### Distance to the site's neighbours and change in volume per atom of point defects in crystals that contain aluminium

The following table contains calculated distance to the site's neighbours and change in volume per atom for 9 point defects in crystals that contain aluminium. The calculations used PBE as implemented in VASP 6.6.1.

| crystal | crystal structure | defect | mean distance to neighbours (Å) | change in volume (%) |
|---|---|---|---|---|
| Al2CdTe4 | I4_1/amd | Ga-doped, cell of 28 atoms | 2.766 | -0.69 |
| Al13Os4 | C2/m | 7.69% Ga | 2.760 | 0.17 |
| AlGa3Sb4 | P3m1 | 25% Sn | 2.705 | -0.01 |
| Al3In3Sb4P2 | P3m1 | 16.7% Si | 2.554 | 0.00 |
| AlGaBiSb | P3m1 | 11.1% Si, +0.75% biaxial strain in the (0001) plane | 2.485 | -1.00 |
| YSc2Al2N5 | R3m | 6.67% C | 2.322 | 0.75 |
| ZrAlN2 | P-3m1 | 12.5% C | 2.212 | 1.97 |
| ScAl3N4 | Pm-3m | C-doped, cell of 32 atoms | 2.100 | 0.91 |
| AlGa5N6 | P3m1 | C-doped, cell of 36 atoms | 1.973 | 0.62 |

Of the crystals listed, Ga-doped Al2CdTe4 has the largest distance to the site's neighbours (2.766 Å) and C-doped AlGa5N6 the smallest (1.973 Å). Crystals with a larger distance to the site's neighbours generally have a smaller change in volume per atom. Although Al13Os4 with 7.69% Ga has a larger distance to the site's neighbours than AlGaBiSb with 11.1% Si (2.760 Å and 2.485 Å), its change in volume per atom of 0.17 % is larger than the -1.00 % of AlGaBiSb with 11.1% Si. For the 4 crystals that contain nitrogen, the distance to the site's neighbours averages 2.152 Å. The remaining crystals average 2.654 Å.